HSE06@PBE calculations in GPAW 26.7.0 give the ionisation energy and minimum direct gap of the 9 films that contain tantalum listed here. Before these calculations, all structures had been relaxed with r2SCAN.

```
crystal          crystal structure    film  ionisation energy (eV)  minimum direct gap (eV)
TaRhO4(110)                 I4_1md   9.5 Å                    7.52                     2.24
TaTlS3(010)                   Pnma   3.5 Å                    6.91                     2.37
Ta2O5(010)                    Cmmm  13.0 Å                    6.82                     3.86
TaInO4(001)                   P2/c   7.8 Å                    7.84                     4.34
LaTaSiGeO8(100)              I-4m2  10.4 Å                    8.03                     4.50
TaNbO5(010)                 P2_1/m   3.8 Å                    7.95                     4.81
MgTaNbO6(100)              P-42_1m   4.7 Å                    9.18                     5.11
TaAlO4(100)                   C2/m  11.6 Å                    8.83                     5.91
LaTaO4(010)                   P2/c  11.3 Å                    7.89                     6.08
```

A higher ionisation energy tends to go with a larger minimum direct gap. Exceptions exist. For TaRhO4(110), the ionisation energy is 7.52 eV and the minimum direct gap 2.24 eV, for Ta2O5(010) they are 6.82 eV and 3.86 eV, so the ionisation energy of TaRhO4(110) is higher while its minimum direct gap is smaller. TaInO4(001) and LaTaO4(010) have nearly the same ionisation energy, 7.84 eV and 7.89 eV, but clearly different minimum direct gaps, 4.34 eV and 6.08 eV. The highest ionisation energy in the table belongs to MgTaNbO6(100), 9.18 eV, the lowest to Ta2O5(010), 6.82 eV.